Crystals that contain aluminium: density, mean nearest-neighbour distance and density of states near the Fermi level

The density, mean nearest-neighbour distance and density of states near the Fermi level in this table come from vdW-DF-cx calculations in SIESTA and cover 13 crystals that contain aluminium. Mean atomic masses are not from the calculations but from the formulas.

| crystal | density (g/cm³) | mean nearest-neighbour distance (Å) | mean atomic mass (u) | DOS within 0.2 eV of the Fermi level (states/eV per atom) |
|---|---|---|---|---|
| Al3Au5 (Cmmm) | 13.4 | 2.72 | 133.22 | 0.230 |
| Al3Pt5 (Cmmm) | 15.0 | 2.61 | 132.04 | 0.311 |
| AlAuSe2 (R3m) | 6.2 | 2.46 | 95.47 | 0.156 |
| Sc2AlSb3 (P-6m2) | 5.3 | 2.91 | 80.36 | 0.294 |
| Al3Rh5 (Cmmm) | 9.1 | 2.57 | 74.44 | 0.654 |
| AlInSbN (R3m) | 5.2 | 2.17 | 69.39 | 0.222 |
| Al3CoNiIr (P3m1) | 8.7 | 2.50 | 65.13 | 0.666 |
| LaAl2 (cubic Laves) | 4.8 | 3.03 | 64.29 | 0.649 |
| AlAgNCl (R3m) | 3.9 | 2.09 | 46.08 | 0.463 |
| YAl3 (Cu3Au type) | 3.7 | 3.00 | 42.46 | 0.323 |
| LiAl2Rh (Heusler) | 4.9 | 2.61 | 40.95 | 0.370 |
| CrAlC (R-3m) | 4.8 | 2.16 | 30.33 | 0.807 |
| LiMgAl (half-Heusler) | 1.5 | 2.76 | 19.41 | 0.501 |

Knowing the mean nearest-neighbour distance of a crystal here tells you little about its density.